# Bulk modulus, elastic constant C44, maximum zone-centre phonon frequency without LO shift and mean nearest-neighbour distance of crystals of space group R3m

Here are 8 crystals of space group R3m. For each one the table gives the bulk modulus, elastic constant C44, maximum zone-centre phonon frequency without LO shift and mean nearest-neighbour distance. These are calculated values, from PET-MAD-S 1.6 runs in UPET.

```
crystal   bulk modulus (GPa)  C44 (GPa)  max. phonon at Γ, no LO shift (cm⁻¹)  mean nearest-neighbour distance (Å)
GaIn4P5                 66.6      28.93                                364.16                               2.4934
AlInBiP                 51.5      22.83                                327.57                               2.5964
B5SbAsP3               149.2     115.04                                782.57                               2.0028
CdHg4S5                 55.2      10.33                                281.78                               2.5618
MgSnCS                  55.0      19.29                                672.50                               2.2187
ZrHf2AsC               123.1      58.53                                499.37                               2.4558
Ge4SeS7                 57.7      27.49                                357.19                               2.4288
Ti4WC2N3               259.7     172.12                                644.87                               2.1236
```

Ti4WC2N3 has the highest elastic constant C44 in the table, at 172.12 GPa. CdHg4S5 has the lowest elastic constant C44, at 10.33 GPa. Here elastic constant C44 and bulk modulus mostly rise together. A higher elastic constant C44 usually comes with a higher bulk modulus. AlInBiP is an exception. Its elastic constant C44 is higher than that of CdHg4S5 (22.83 GPa against 10.33 GPa). Yet its bulk modulus is lower: 51.5 GPa against 55.2 GPa.